Point defects in crystals that contain niobium, maximum gap near the Fermi level and change in volume per atom

For 7 point defects in crystals that contain niobium I calculated the maximum gap near the Fermi level and change in volume per atom with PBEsol, using the unnamed code. The results are in the table below.

| crystal | crystal structure | defect | max. gap near the Fermi level (eV) | change in volume (%) |
|---|---|---|---|---|
| TaNbAl2O8 | Cm | Ge-doped, cell of 36 atoms | 3.71 | 0.67 |
| Li2NbBiO6 | R-3 | 25% Sn | 1.53 | -0.64 |
| Nb2O5 | C2/c | F-doped, cell of 28 atoms | 2.51 | 1.10 |
| KNbO3 | P4mm | Ba-doped, cell of 40 atoms | 1.66 | -0.34 |
| KLiTaNbO6 | R3 | Sr-doped, cell of 40 atoms | 2.35 | -0.78 |
| Ba2LaNbO6 | C2/m | Sc-doped, cell of 40 atoms | 2.93 | -2.52 |
| HfNb3O6 | R-3 | Zr-doped, cell of 40 atoms | 0.97 | 0.13 |

Maximum gap near the Fermi level does not follow change in volume per atom in any obvious way in these data. Maximum gap near the Fermi level ranges from 0.97 eV for Zr-doped HfNb3O6 up to 3.71 eV for Ge-doped TaNbAl2O8.